For 15 crystals of four elements, the elastic constant C12 and volume per atom given here were calculated with r2SCAN, using the unnamed plane-wave code.

\begin{tabular}{lrrr}
\hline
crystal & structure & C12 (GPa) & volume per atom (Å³) \\
\hline
MgCdHgSe3 & P3m1 & 40.34 & 28.2 \\
Al4SbAs2P & P3m1 & 46.88 & 23.8 \\
TiAlIrRu & P4mm & 202.77 & 14.0 \\
AlGaPN & P3m1 & 82.73 & 15.5 \\
MgZr2IN3 & P4/mmm & 120.17 & 15.5 \\
LaZnSbO & P4/nmm & 33.47 & 21.5 \\
ScAlGa2O6 & R3 & 180.17 & 9.8 \\
Zr2MoC2N & P3m1 & 147.09 & 11.9 \\
Sr2HfNbO6 & P4/mmm & 82.50 & 13.6 \\
Li5ZrAs2N & P4/mmm & 30.91 & 15.2 \\
HfTaNb2N4 & P-6m2 & 202.80 & 10.9 \\
TaVMoP3 & P3m1 & 101.31 & 14.5 \\
ZrTiVN3 & P3m1 & 146.63 & 10.0 \\
K3NaSe2O8 & P-3m1 & 22.70 & 15.8 \\
ZrNb2MoN4 & P-6m2 & 198.25 & 10.8 \\
\hline
\end{tabular}

- Crystals with a larger volume per atom tend, on the whole, to have a lower elastic constant C12.
- The tendency does not hold for TiAlIrRu and ZrTiVN3. With a volume per atom of 14.0 Å³, TiAlIrRu exceeds ZrTiVN3 (10.0 Å³) in this respect, but its elastic constant C12 of 202.77 GPa is higher than that of ZrTiVN3, which is 146.63 GPa.
- The same departure is seen for MgCdHgSe3 relative to K3NaSe2O8: with 28.2 Å³ against 15.8 Å³, MgCdHgSe3 has the larger volume per atom, and yet its elastic constant C12 (40.34 GPa) is higher than that of K3NaSe2O8 (22.70 GPa).